We calculated the band gap and electron affinity of 10 films that contain oxygen with r2SCAN+D3(BJ) as implemented in VASP 6.6.1, and the table that follows reports the values obtained. All calculations start from crystal structures that had been relaxed beforehand with r2SCAN.

```
crystal       crystal structure    film  band gap (eV)  electron affinity (eV)
Li2SiO3(110)             Cmc2_1  14.0 Å           5.00                     1.0
NaHO(010)                P2_1/m  11.8 Å           3.20                     1.1
CaSO4(001)                 Cmcm   7.0 Å           6.28                     1.2
LuInO3(0001)                R-3   9.8 Å           2.59                     1.3
SiO2(0001)               P3_221   9.1 Å           4.41                     4.3
CdO(001)              rock salt   9.4 Å           0.26                     4.7
SiGeO4(001)             P-42_1m  16.7 Å           1.65                     5.0
In2O3(100)                 C2/m   5.8 Å           1.24                     5.3
GeO2(001)              P4_12_12   9.0 Å           2.77                     5.6
Cu2SiO4(101)              I-42m   3.9 Å           0.31                     6.7
```

The electron affinity of Cu2SiO4(101), 6.7 eV, is the largest in the set, whereas that of Li2SiO3(110), 1.0 eV, is the smallest. On the whole, the band gap is smaller where the electron affinity is larger, even if not every pair of crystals follows this pattern. One pair that departs from this trend is GeO2(001) and CdO(001). Although the electron affinity of GeO2(001) is larger (5.6 eV compared with 4.7 eV), its band gap of 2.77 eV is larger than the 0.26 eV found for CdO(001).